Below are effective electron mass and density of 10 crystals that contain indium. The values come from SCAN calculations run in VASP. Unlike the other columns, mean atomic mass is fixed by the formula.

```
crystal,electron mass (mₑ),density (g/cm³),mean atomic mass (u)
InAlSb2 (P3m1),0.048,5.010,96.33
Al2InSb3 (I-4m2),0.064,4.768,89.01
AlInAs2 (P-4m2),0.077,4.779,72.91
AlGa2In2P5 (R3m),0.122,4.094,55.09
AlInSe3 (Cm),0.141,5.147,75.74
ScIn5N6 (P31m),0.144,6.318,58.59
InBN2 (R3m),0.185,6.055,38.41
AlInO3 (I4/mcm),0.246,6.417,37.96
AlInO3 (Cm),0.289,5.716,37.96
Sc3InO6 (Pc),0.595,4.954,34.57
```

Effective electron mass is largest for Sc3InO6, at 0.595 mₑ, and smallest for InAlSb2, at 0.048 mₑ. Crystals with a higher mean atomic mass mostly have a smaller effective electron mass.

AlInSe3 and AlInAs2 break the pattern. Mean atomic mass: 75.74 u for AlInSe3, 72.91 u for AlInAs2. Effective electron mass: 0.141 mₑ for AlInSe3, 0.077 mₑ for AlInAs2, so the effective electron mass of AlInSe3 is larger. The 3 crystals that contain oxygen have a mean effective electron mass of 0.377 mₑ. The others average 0.112 mₑ.